# Computed energy above the bulk and layer spacing for a set of sheets that contain selenium

The table below lists the energy above the bulk and layer spacing of 7 sheets that contain selenium. All values were calculated with PET-MAD-S 1.6+D3(BJ) using UPET 0.3.1.

```
crystal       form  energy above the bulk (J/m²)  layer spacing (Å)
In2Se3    2 layers                           0.2             7.0781
SnSeS     3 layers                           0.3             6.0655
HfSe2     5 layers                           0.3             6.2162
Zr2HfSe6  4 layers                           0.3             6.1504
AlIn3Se4  2 layers                           0.4             5.0176
MoSe2     3 layers                           0.5             6.5689
WMoSe4    3 layers                           0.5             6.5925
```

Among the crystals in the table, In2Se3 has the largest layer spacing (7.0781 Å), and AlIn3Se4 has the smallest layer spacing (5.0176 Å). In this table the layer spacing and the energy above the bulk show no clear relation to each other.